For each of 19 point defects in crystals that contain gallium, the table gives maximum gap near the Fermi level and distance to the site's neighbours. The values come from calculations with PBEsol, carried out in VASP.

| crystal | crystal structure | defect | max. gap near the Fermi level (eV) | mean distance to neighbours (Å) |
|---|---|---|---|---|
| Ga2InAs2P | Imm2 | 25% S | 0.22 | 2.51 |
| Al4Ga4SbAs7 | Pm | Zn-doped, cell of 32 atoms | 0.40 | 2.44 |
| Y2GaN3 | P3m1 | S-doped, cell of 24 atoms | 0.47 | 2.66 |
| Al2Ga6As7P | P3m1 | Sn-doped, cell of 48 atoms | 0.48 | 2.64 |
| Ga2InAs3 | I-4m2 | Ti-doped, cell of 30 atoms | 0.57 | 2.48 |
| Al2GaSb3 | Imm2 | Se-doped, cell of 30 atoms | 0.60 | 2.61 |
| Ga4As3P | P-43m | Si-doped, cell of 32 atoms | 0.71 | 2.38 |
| Al2Ga4AsP5 | Cm | 25% Sn | 0.73 | 2.57 |
| AlGa2As2P | Pm | Si-doped, cell of 24 atoms | 0.83 | 2.41 |
| Al3GaAs2P2 | Pm | 12.5% Si | 0.91 | 2.42 |
| Ga3InP4 | P-43m | Zn-doped, cell of 32 atoms | 1.19 | 2.36 |
| YGa3N4 | P3m1 | Si-doped, cell of 32 atoms | 1.23 | 1.80 |
| Al3Ga2P5 | R3m | 16.7% Si | 1.25 | 2.28 |
| AlGa2P3 | Imm2 | 16.7% S | 1.45 | 2.43 |
| Al2GaN3 | Cm | Hg-doped, cell of 36 atoms | 2.29 | 2.20 |
| AlGa3O6 | R3 | 16.7% Sn | 2.32 | 2.19 |
| AlGaO3 | P2_1 | 5.56% N | 2.42 | 1.89 |
| GaAlN2 | P3m1 | Zn-doped, cell of 32 atoms | 2.61 | 2.00 |
| BaCaGa4O8 | Imm2 | 6.25% Cl | 2.89 | 2.35 |

Crystals with a larger distance to the site's neighbours tend to have a smaller maximum gap near the Fermi level. An exception is BaCaGa4O8 with 6.25% Cl: its distance to the site's neighbours is larger than that of Si-doped YGa3N4 (2.35 Å against 1.80 Å), but its maximum gap near the Fermi level is larger (2.89 eV against 1.23 eV). Ga2InAs2P with 25% S has the smallest maximum gap near the Fermi level in the table, at 0.22 eV. The largest maximum gap near the Fermi level, 2.89 eV, is found for BaCaGa4O8 with 6.25% Cl. Splitting the table into the 3 crystals that contain oxygen and the rest gives a mean maximum gap near the Fermi level of 2.54 eV for the first group and 1.00 eV for the second.